### Results for sheets that contain molybdenum: electron affinity and mean nearest-neighbour distance

This table gives the electron affinity and mean nearest-neighbour distance of 7 sheets that contain molybdenum. All values were calculated with PBE using VASP 6.6.1.

| crystal | electron affinity (eV) | mean nearest-neighbour distance (Å) |
|---|---|---|
| Hg2MoO4 | 4.7 | 1.920 |
| TiMoTe2Se2 | 5.0 | 2.599 |
| MoBr2O2 | 5.5 | 2.032 |
| WMo2S6 | 4.2 | 2.412 |
| ZrMo2O8 | 5.6 | 1.793 |
| TiWMoS6 | 5.8 | 2.406 |
| MoO2 | 5.8 | 2.041 |

I could not identify a clear trend linking the mean nearest-neighbour distances to the electron affinities in this set. A similar mean nearest-neighbour distance does not imply a similar electron affinity, as WMo2S6 and TiWMoS6 show: their mean nearest-neighbour distances are 2.412 Å and 2.406 Å, their electron affinities 4.2 eV and 5.8 eV.